Below are minimum direct gaps for 7 crystals that contain thallium. The values come from HSE06@PBE calculations run in GPAW. Before these calculations, all structures had been relaxed with PBEsol. Mean atomic masses come from the formulas, not from the calculations.

| crystal | structure | mean atomic mass (u) | minimum direct gap (eV) |
|---|---|---|---|
| AlTlF4 | C2/c | 51.23 | 5.5 |
| LiTl2BiCl6 | P4/mmm | 83.74 | 2.2 |
| Mg2AlTlI8 | Cmmm | 107.93 | 1.6 |
| AlGaTlP3 | Imm2 | 65.67 | 1.6 |
| InTlS2 | I4/mcm | 95.83 | 1.3 |
| Tl2SnPbI6 | P4/mmm | 149.61 | 0.9 |
| InTlTeSe | Ima2 | 131.44 | 0.7 |

As a rule, where the minimum direct gap is larger, the mean atomic mass is lower. LiTl2BiCl6 and AlGaTlP3 go against this. LiTl2BiCl6 has the larger minimum direct gap (2.2 eV against 1.6 eV), yet its mean atomic mass is higher: 83.74 u against 65.67 u. The minimum direct gap ranges from 0.7 eV for InTlTeSe to 5.5 eV for AlTlF4. Mean minimum direct gap: 2.9 eV for the 3 crystals that contain aluminium, 1.3 eV for the others.